### Calculated formation energy, effective hole mass and mean nearest-neighbour distance for crystals that contain aluminium

The following formation energy, effective hole mass and mean nearest-neighbour distance values were obtained from VASP calculations with PBE. The set comprised 10 crystals that contain aluminium.

\begin{tabular}{lrrrr}
\hline
crystal & structure & formation energy (eV/atom) & hole mass (mₑ) & mean nearest-neighbour distance (Å) \\
\hline
Al2GaB3P6 & Cm & -0.20 & 0.323 & 2.087 \\
AlGaBP3 & Pm & -0.29 & 0.278 & 2.161 \\
AlTlSiO4 & P6\_3 & -2.51 & 1.950 & 1.856 \\
ZnAl2O4 & Pnma & -2.48 & 1.644 & 1.865 \\
Al2In3P5 & R3m & -0.36 & 0.230 & 2.454 \\
ScAlIn2N4 & P4mm & -0.50 & 0.666 & 2.130 \\
Al3In3As5P & P3m1 & -0.34 & 0.134 & 2.507 \\
AlGa2As3 & P3m1 & -0.39 & 0.099 & 2.484 \\
AlInCu2S4 & P-3m1 & -0.52 & 0.782 & 2.243 \\
Y3AlO6 & Cm & -3.28 & 1.367 & 2.028 \\
\hline
\end{tabular}

- Crystals with a larger effective hole mass generally had a lower formation energy.
- Al2GaB3P6 and AlGa2As3 went against this trend. Al2GaB3P6 had the larger effective hole mass of the two (0.323 mₑ against 0.099 mₑ), yet its formation energy was higher: -0.20 eV/atom against -0.39 eV/atom.
- The highest formation energy in the table belonged to Al2GaB3P6, at -0.20 eV/atom, and the lowest to Y3AlO6, at -3.28 eV/atom.
- The mean formation energy was -2.76 eV/atom among the 3 crystals that contain oxygen and -0.37 eV/atom among the rest.